## Computed formation energy and density of states near the Fermi level for crystals that contain mercury

We calculated the formation energy and density of states near the Fermi level of 11 crystals that contain mercury with PBEsol, running the calculations in Quantum ESPRESSO 7.5. The table gathers the results. The mean atomic mass in the table is not a result of the calculations. It follows directly from the chemical formula.

| crystal | formation energy (eV/atom) | DOS within 0.2 eV of the Fermi level (states/eV per atom) | mean atomic mass (u) |
|---|---|---|---|
| AlAuHgO4 (R3m) | -0.9911 | 0.309 | 69.8 |
| TaHgS2 (R-3m) | -0.8139 | 0.385 | 111.4 |
| CaHgP (P-62m) | -0.6187 | 0.383 | 90.5 |
| LiHg (CsCl type) | -0.4275 | 0.293 | 103.8 |
| RbHg2 (Imma) | -0.2526 | 0.556 | 162.2 |
| Cu4HgSe2S3 (Cm) | -0.1494 | 0.762 | 70.9 |
| Hg2SeS (R-3m) | -0.0802 | 0.487 | 128.1 |
| AuHg3 (Cu3Au type) | 0.0989 | 0.415 | 199.7 |
| CuHg3 (P6_3/mmc) | 0.1466 | 0.303 | 166.3 |
| Hg4As (R-3m) | 0.1637 | 0.470 | 175.5 |
| Hg3SbP (Pmm2) | 0.2535 | 0.351 | 150.9 |

Of all the crystals listed, Hg3SbP has the highest formation energy and AlAuHgO4 the lowest formation energy, with 0.2535 eV/atom and -0.9911 eV/atom. A crystal with a higher mean atomic mass will, more often than not, also have a higher formation energy. The trend breaks for TaHgS2 and Cu4HgSe2S3: TaHgS2 has a higher mean atomic mass (111.4 u, against 70.9 u for Cu4HgSe2S3), but the formation energy of TaHgS2 is lower, at -0.8139 eV/atom against -0.1494 eV/atom. We can also point to AuHg3 and Hg3SbP as an exception. The values of mean atomic mass are 199.7 u and 150.9 u, so AuHg3 has the higher mean atomic mass. Its formation energy, though, is lower than that of Hg3SbP, with 0.0989 eV/atom against 0.2535 eV/atom. A close match in mean atomic mass does not mean a close match in formation energy. With 69.8 u and 70.9 u, AlAuHgO4 and Cu4HgSe2S3 are nearly equal in mean atomic mass, yet their formation energy is -0.9911 eV/atom and -0.1494 eV/atom.